Table of Poisson's ratio and longitudinal speed of sound for crystals that contain iron

The values of Poisson's ratio and longitudinal speed of sound shown here for 9 crystals that contain iron come from PET-OMat-S calculations carried out in UPET 0.3.1. The mean atomic mass was worked out from the formula of each crystal, not from the calculations.

```
crystal       structure  mean atomic mass (u)  Poisson's ratio  longitudinal speed of sound (km/s)
Lu2FeNi3B4C2       C222                    54             0.35                               5.670
Fe2CoNi            P2/m                    57             0.34                               5.629
HfFePd6          P4/mmm                   109             0.31                               4.760
MnFeCo3Pd3         P4mm                    76             0.30                               4.849
Fe4CoNi5         P4/mmm                    58             0.29                               5.790
MnFeNi6          P4/mmm                    58             0.27                               5.859
GaFe2P             P2_1                    53             0.27                               5.966
CaMnFeP2          I-4m2                    43             0.14                               6.245
FeCoPd             Imm2                    74             0.12                               4.905
```

Of all the entries, CaMnFeP2 comes out with the highest longitudinal speed of sound (6.245 km/s) and HfFePd6 with the lowest longitudinal speed of sound (4.760 km/s). On the whole, crystals with a higher longitudinal speed of sound have a lower mean atomic mass, though the trend is not strict. One exception is MnFeNi6 against Lu2FeNi3B4C2: MnFeNi6 has the higher longitudinal speed of sound (5.859 km/s against 5.670 km/s), yet its mean atomic mass is higher, at 58 u compared with 54 u. Of the crystals in the table, 3 contain palladium. Their mean longitudinal speed of sound is 4.838 km/s, while that of the others is 5.860 km/s.